Listed below are 7 crystals of space group Pmc2_1 that contain nitrogen, each with its lattice parameter a and lattice parameter b as calculated with PBE in CP2K.

| crystal | a (Å) | b (Å) |
|---|---|---|
| Ga2PN | 3.56 | 6.18 |
| Al2PN | 3.50 | 6.08 |
| GaInN2 | 3.40 | 5.94 |
| InAlN2 | 3.33 | 5.83 |
| AlBPN | 3.24 | 5.75 |
| B2PN | 2.89 | 5.05 |
| TaWN2 | 2.88 | 5.80 |

Broadly, the lattice parameter a and the lattice parameter b move in the same direction: the larger the one, the larger the other, with some exceptions. Against this tendency, AlBPN has a larger lattice parameter a than TaWN2 (3.24 Å against 2.88 Å) but a smaller lattice parameter b (5.75 Å against 5.80 Å).

Going down the group in the series B2PN 2.89 Å, Al2PN 3.50 Å, Ga2PN 3.56 Å, the lattice parameter a increases throughout. The lattice parameter a ranges from 2.88 Å for TaWN2 to 3.56 Å for Ga2PN.